Maximum atomic spin moment and maximum gap near the Fermi level of point defects in crystals that contain lead from calculation

We calculate the maximum atomic spin moment and maximum gap near the Fermi level of 11 point defects in crystals that contain lead with r2SCAN+rVV10, using the unnamed plane-wave code, and collect the results in the table below.

| crystal | crystal structure | defect | max. spin moment of an atom (μB) | max. gap near the Fermi level (eV) |
|---|---|---|---|---|
| PbSe | rock salt | Cr-doped, cell of 54 atoms | 3.80 | 0.4 |
| PbTe | rock salt | V-doped, cell of 32 atoms | 2.84 | 0.7 |
| PbBr2 | P3m1 | Br vacancy (site 2 of 6), cell of 35 atoms | 0.11 | 1.8 |
| SnPb3O6 | R-3 | 16.7% In | 0.12 | 1.3 |
| Ti3PbO7 | P2_1/m | Ag-doped, cell of 44 atoms | 0.42 | 1.8 |
| PbTiO3 | P4mm | Mn-doped, cell of 40 atoms | 2.48 | 1.5 |
| PbI2 | P3m1 | S-doped, cell of 36 atoms | 0.27 | 2.5 |
| PbS | rock salt | S-on-Pb antisite, cell of 32 atoms | 0.44 | 0.2 |
| PbO | Pbcm | Ag-doped, cell of 32 atoms | 0.34 | 1.6 |
| SnPb2I6 | P-3m1 | Te-doped, cell of 36 atoms | 0.30 | 2.0 |
| SnPb3O4 | I4mm | Cu-doped, cell of 32 atoms | 0.62 | 1.2 |

You can see a tendency for the maximum atomic spin moment to be smaller where the maximum gap near the Fermi level is larger. The tendency breaks for Ag-doped Ti3PbO7 and SnPb3O6 with 16.7% In. With 1.8 eV against 1.3 eV, the maximum gap near the Fermi level of Ag-doped Ti3PbO7 is larger, yet its maximum atomic spin moment (0.42 μB) is larger than that of SnPb3O6 with 16.7% In (0.12 μB). The maximum atomic spin moment ranges from 0.11 μB for the Br vacancy in PbBr2 up to 3.80 μB for Cr-doped PbSe.